**Point defects in crystals that contain carbon: distance to the site's neighbours, density of states near the Fermi level and change in volume per atom**

The table below lists 12 point defects in crystals that contain carbon with their distance to the site's neighbours, density of states near the Fermi level and change in volume per atom, all calculated with PBE in Quantum ESPRESSO.

```
crystal   crystal structure                                              defect  mean distance to neighbours (Å)  DOS within 0.4 eV of the Fermi level (states/eV per atom)  change in volume (%)
Ti2GeC             P6_3/mmc                                            12.5% Al                            2.937                                                      0.408                   0.4
Ti2C                  Fd-3m                                               25% B                            2.164                                                      0.618                   2.2
TiNb2C3               P-3m1                                             8.33% N                            2.250                                                      0.368                  -0.3
NbMoCN                  R3m                                             14.3% O                            2.402                                                      0.403                   0.5
Hf3TiCN3               P4mm                                            16.7% Nb                            2.257                                                      0.344                  -1.4
Hf4C3N                 R-3m                           S-doped, cell of 32 atoms                            2.463                                                      0.210                   2.2
NbSiC2                 P3m1                                             5.56% N                            2.025                                                      0.379                  -0.4
Hf3CN2                P-3m1  8.33% Zr, +0.8% biaxial strain in the (0001) plane                            2.308                                                      0.278                   0.1
Si2GeC                 P3m1                                               25% B                            2.047                                                      0.153                   1.1
Zr2Hf3C5               R-3m                          Nb-doped, cell of 30 atoms                            2.287                                                      0.165                  -0.8
TaW2CN2                  Cm                                             16.7% P                            2.353                                                      0.283                   5.1
Zr2SnC             P6_3/mmc                          Si-doped, cell of 32 atoms                            2.500                                                      0.404                   2.7
```

For the density of states near the Fermi level, the range runs from 0.153 states/eV per atom for Si2GeC with 25% B up to 0.618 states/eV per atom for Ti2C with 25% B. For this set of crystals, knowing the distance to the site's neighbours tells us little about the density of states near the Fermi level.